# Tabulated band gap on the k-point mesh, volume per atom and net spin moment per atom of crystals of space group I4/mmm that contain fluorine

The table below lists the band gap on the k-point mesh, volume per atom and net spin moment per atom of 6 crystals of space group I4/mmm that contain fluorine, as calculated with PBE+U in VASP 6.6.1. A gap below 0.1 eV counts as zero.

| crystal | gap on the k-point mesh (eV) | volume per atom (Å³) | net moment per atom (μB) |
|---|---|---|---|
| Ba3Mn2O5F2 | 0.0 | 15.42 | 0.7 |
| CsK2MnF6 | 1.6 | 21.14 | 0.4 |
| Rb4VCu3F12 | 0.0 | 15.33 | 0.1 |
| RbK2Mn2F7 | 4.0 | 16.77 | 0.0 |
| Cs2RbFe2F7 | 3.7 | 18.20 | 0.0 |
| K3Fe2F7 | 3.4 | 15.89 | 0.0 |

The 3 crystals that contain rubidium have a mean net spin moment per atom of 0.0 μB, compared with 0.4 μB for the remaining crystals. As a rule, though not without exceptions, the crystals with the larger band gap on the k-point mesh are those with the smaller net spin moment per atom. This does not hold for CsK2MnF6 and Rb4VCu3F12. The band gap on the k-point mesh is 1.6 eV for CsK2MnF6 and 0.0 eV for Rb4VCu3F12, whereas the net spin moment per atom is 0.4 μB for CsK2MnF6 and 0.1 μB for Rb4VCu3F12, so that the net spin moment per atom of CsK2MnF6 is larger.